Minimum optical phonon frequency, volume per atom and maximum zone-centre phonon frequency without LO shift, computed for crystals that contain lutetium

This table lists minimum optical phonon frequency, volume per atom and maximum zone-centre phonon frequency without LO shift for 12 crystals that contain lutetium, all calculated with LDA in GPAW.

\begin{tabular}{lrrr}
\hline
crystal & min. optical phonon at Γ (cm⁻¹) & volume per atom (Å³) & max. phonon at Γ, no LO shift (cm⁻¹) \\
\hline
LuPtBi (half-Heusler) & 123.47 & 23.03 & 133.98 \\
LuAuSn (half-Heusler) & 137.25 & 22.81 & 148.45 \\
LuPtSb (half-Heusler) & 144.70 & 21.75 & 151.64 \\
LuPdSb (half-Heusler) & 146.56 & 21.50 & 168.27 \\
LuZnSn (half-Heusler) & 137.86 & 21.16 & 186.57 \\
Lu3PbC (Pm-3m) & 89.97 & 20.23 & 468.96 \\
Lu3TlC (Pm-3m) & 79.76 & 20.21 & 391.02 \\
LuAu2 (I4/mmm) & 94.29 & 18.83 & 138.93 \\
LuPd3 (Cu3Au type) & 120.69 & 15.74 & 190.16 \\
LaLuN2 (P4/mmm) & -433.58 & 15.38 & 433.70 \\
LuF3 (P-3m1) & 128.01 & 13.15 & 460.59 \\
LuB2 (P6/mmm) & 370.10 & 10.59 & 721.75 \\
\hline
\end{tabular}

Crystals with a higher maximum zone-centre phonon frequency without LO shift mostly have a smaller volume per atom. One exception is LuPdSb against LuAu2: LuPdSb has the higher maximum zone-centre phonon frequency without LO shift (168.27 cm⁻¹ versus 138.93 cm⁻¹), but its volume per atom is larger, 21.50 Å³ versus 18.83 Å³. There's a further exception with LuPd3 and Lu3PbC. The maximum zone-centre phonon frequency without LO shift of Lu3PbC (468.96 cm⁻¹) is higher than that of LuPd3 (190.16 cm⁻¹), and yet the volume per atom of Lu3PbC, 20.23 Å³, is larger than that of LuPd3, 15.74 Å³. If you only looked at maximum zone-centre phonon frequency without LO shift, you'd call Lu3PbC (468.96 cm⁻¹) and LuF3 (460.59 cm⁻¹) alike. Their volume per atom of 20.23 Å³ and 13.15 Å³ says otherwise. Look for minus signs in the phonon column. A negative value here stands for an imaginary frequency, and that tells us the structure is not stable as it is.